**Crystals of space group P4mm that contain oxygen compared by band gap and volume per atom**

For 8 crystals of space group P4mm that contain oxygen we calculated band gap and volume per atom with PBEsol, using Quantum ESPRESSO, and collected the results in the table.

\begin{tabular}{lrr}
\hline
crystal & band gap (eV) & volume per atom (Å³) \\
\hline
BaSrWMoO6 & 0.00 & 12.71 \\
BaSrTiNbO6 & 0.00 & 12.76 \\
BaCaZrTiO6 & 1.60 & 13.39 \\
Ba3ZrTi2O9 & 1.84 & 13.35 \\
BaSrZrTiO6 & 1.98 & 13.27 \\
CaZr3Pb2O9 & 2.56 & 14.28 \\
SrCaZr2O6 & 3.25 & 14.11 \\
SrCaHf2O6 & 3.64 & 13.82 \\
\hline
\end{tabular}

The volume per atom and the band gap tend to rise together: a larger volume per atom usually comes with a larger band gap. An exception appears with BaCaZrTiO6 (volume per atom 13.39 Å³, band gap 1.60 eV) and BaSrZrTiO6 (volume per atom 13.27 Å³, band gap 1.98 eV): the crystal with the larger volume per atom, BaCaZrTiO6, has the smaller band gap. As usual for PBEsol, the calculated band gaps are likely smaller than the measured ones.